For 8 point defects in crystals that contain silver, the outward shift of the neighbours and density of states near the Fermi level below were calculated with r2SCAN in VASP.

| crystal | crystal structure | defect | mean outward shift of neighbours (Å) | DOS within 0.4 eV of the Fermi level (states/eV per atom) |
|---|---|---|---|---|
| YAg | CsCl type | Y-on-Ag antisite, cell of 32 atoms | 0.15 | 0.8 |
| Ni7Ag | Fm-3m | Ag-on-Ni antisite (next to 2 Ag and 10 Ni), cell of 32 atoms | 0.07 | 1.1 |
| CaAg | Cmcm | Ca vacancy, cell of 23 atoms | 0.04 | 0.5 |
| AlAg | Pm | Al-on-Ag antisite (site 3 of 4), cell of 32 atoms | −0.02 | 0.3 |
| MgZnAg6 | P4/mmm | Zn-on-Mg antisite, cell of 32 atoms | −0.03 | 0.3 |
| Li3Ag | Fm-3m | Ag vacancy, cell of 31 atoms | −0.04 | 0.3 |
| Li2InAg | F-43m | Ag vacancy, cell of 31 atoms | −0.06 | 0.3 |
| CdAg | CsCl type | Cd vacancy, cell of 31 atoms | −0.12 | 0.3 |

Of these, the Y-on-Ag antisite in YAg has the largest outward shift of the neighbours (0.15 Å) and the Cd vacancy in CdAg the smallest outward shift of the neighbours (−0.12 Å). Crystals with a larger outward shift of the neighbours mostly have a higher density of states near the Fermi level. An exception: the Y-on-Ag antisite in YAg has a larger outward shift of the neighbours than the Ag-on-Ni antisite in Ni7Ag (0.15 Å against 0.07 Å), and still its density of states near the Fermi level of 0.8 states/eV per atom is lower than that of the Ag-on-Ni antisite in Ni7Ag, 1.1 states/eV per atom.